Calculated surface energy and mean nearest-neighbour distance of films with (001) faces that contain silicon

For 13 films with (001) faces that contain silicon, the surface energy and mean nearest-neighbour distance were calculated with PET-OMat-S using UPET, and the results are gathered in the following table.

| crystal | crystal structure | film | surface energy (J/m²) | mean nearest-neighbour distance (Å) |
|---|---|---|---|---|
| SrSi2(001) | P4_332 | 4.9 Å | 0.720 | 2.636 |
| Ta2NbSi2Ge4(001) | C222 | 13.4 Å | 1.402 | 2.618 |
| WSi2(001) | I4/mmm | 15.7 Å | 2.271 | 2.579 |
| MoSi2(001) | I4/mmm | 7.9 Å | 2.112 | 2.540 |
| HfSi2(001) | Cmcm | 5.5 Å | 1.606 | 2.537 |
| Nb2VSi6(001) | C222 | 6.5 Å | 1.888 | 2.531 |
| ZrTiSi4(001) | C2/m | 21.7 Å | 1.544 | 2.523 |
| TiSi2(001) | Fddd | 10.7 Å | 1.706 | 2.519 |
| HfPdSi(001) | Pnma | 3.8 Å | 1.997 | 2.512 |
| NiPdSi2(001) | P2_1 | 4.6 Å | 0.638 | 2.400 |
| TiCoSi(001) | Pnma | 10.3 Å | 2.514 | 2.366 |
| CoNi2Si6(001) | Immm | 17.0 Å | 1.318 | 2.314 |
| SiP2(001) | Pa-3 | 11.4 Å | 0.487 | 2.230 |

In this table, the surface energy and the mean nearest-neighbour distance do not appear to be related in any clear way. Within this set, TiCoSi(001) has the highest surface energy, at 2.514 J/m², whereas SiP2(001) has the lowest surface energy, at 0.487 J/m².